**Crystals of three elements: band gaps**

We calculated the band gaps of 17 crystals of three elements with RPBE+D3 in GPAW, and the results are listed below. All calculations start from crystal structures relaxed with PBE. The mean atomic mass is included for reference and follows from the formula alone.

| crystal | structure | mean atomic mass (u) | band gap (eV) |
|---|---|---|---|
| AlGaO3 | R3c | 28.9 | 3.6 |
| AlGa3O6 | Cm | 33.2 | 2.5 |
| Sn2CO6 | C222 | 38.4 | 1.7 |
| Mg2In2O5 | C2/m | 39.8 | 1.9 |
| Ga3InO6 | R3 | 42.0 | 2.0 |
| AlGa3S6 | Cm | 42.9 | 1.2 |
| Na2MgSn | P6_3/mmc | 47.2 | 0.0 |
| GaBiO4 | P3_121 | 57.1 | 1.1 |
| AlGa2As3 | P6_3mc | 65.2 | 0.7 |
| BiSbO4 | Cmmm | 65.8 | 0.9 |
| NaBiO2 | C2/c | 66.0 | 1.2 |
| Na2AgSn | P6_3/mmc | 68.1 | 0.0 |
| Ga2SbP | R-3m | 73.0 | 0.0 |
| KSrBr3 | P4/mbm | 73.3 | 4.2 |
| AlIn5As6 | P3m1 | 87.6 | 0.0 |
| GaInSb2 | R3m | 107.0 | 0.0 |
| BaAu4Sb2 | R-3m | 167.0 | 0.0 |

On the whole, crystals with a larger band gap have a lower mean atomic mass, though not every pair follows this. Not all crystals follow this pattern. The band gap is larger for KSrBr3 (4.2 eV) than for Na2MgSn (0.0 eV), whereas the mean atomic mass of KSrBr3 (73.3 u) is higher than that of Na2MgSn (47.2 u). On average, the band gap is 0.2 eV for the 4 crystals that contain antimony and 1.5 eV for the rest.